### Table of bulk modulus and volume per atom for crystals that contain silicon

Below are bulk modulus and volume per atom for 10 crystals that contain silicon. All numbers come from MACE-MPA-0 calculations run in MACE.

| crystal | structure | bulk modulus (GPa) | volume per atom (Å³) |
|---|---|---|---|
| Mg2SiGeO6 | Cc | 101.01 | 10.978 |
| MgZnSiO4 | I2_12_12_1 | 112.46 | 11.798 |
| CoNiSi2Sb2 | R3m | 118.17 | 16.929 |
| Y2Si3O9 | P6_3/mcm | 123.28 | 13.669 |
| In2Si3O9 | P6_3/mcm | 132.46 | 12.822 |
| ZrHf3Si4 | Cmc2_1 | 157.42 | 17.152 |
| Fe4Si3C | R3 | 165.40 | 9.894 |
| Ru4Si3Ge | R3 | 170.96 | 13.554 |
| Zr2HfSiO8 | Cmmm | 199.22 | 11.726 |
| CoMoSi | Pnma | 269.19 | 12.335 |

Of all entries, ZrHf3Si4 has the largest volume per atom (17.152 Å³) and Fe4Si3C the smallest (9.894 Å³). For these entries, bulk modulus and volume per atom appear unrelated.

Caution: being calculated does not mean a crystal can be made. Some in this list exist only on paper.